Computed formation energies for crystals of space group Fm-3m that contain sulfur

This table collects calculated formation energies for 11 crystals of space group Fm-3m that contain sulfur, obtained with PBEsol in VASP. The mean atomic mass is not a result of the calculations but follows from the formula.

| crystal | formation energy (eV/atom) | mean atomic mass (u) |
|---|---|---|
| ScTaPb2S6 | −0.809 | 83.27 |
| La2ZrFeS6 | −1.473 | 61.72 |
| ScPb2SbS6 | −0.419 | 77.35 |
| Sr2FeSO6 | −1.890 | 35.91 |
| LaYTi2S6 | −1.509 | 51.59 |
| FeCo8S8 | −0.612 | 46.11 |
| LaNi2PbS6 | −0.616 | 65.59 |
| Ba2NiWS6 | −1.039 | 70.96 |
| WPb3S6 | −0.075 | 99.78 |
| ScPb2AsS6 | −0.392 | 72.66 |
| La2VMnS6 | −1.316 | 57.61 |

WPb3S6 has the highest formation energy in the set, −0.075 eV/atom, while Sr2FeSO6 has the lowest formation energy, −1.890 eV/atom. As a tendency, the formation energy increases with the mean atomic mass. La2ZrFeS6 and FeCo8S8 are one exception to this tendency: La2ZrFeS6 has the higher mean atomic mass (61.72 u against 46.11 u), yet its formation energy is lower (−1.473 eV/atom against −0.612 eV/atom). The mean formation energy is −0.462 eV/atom for the 5 crystals that contain lead and −1.306 eV/atom for the others.

Calculations of this kind do not show whether all of these crystals can be made. Some of them exist only on paper.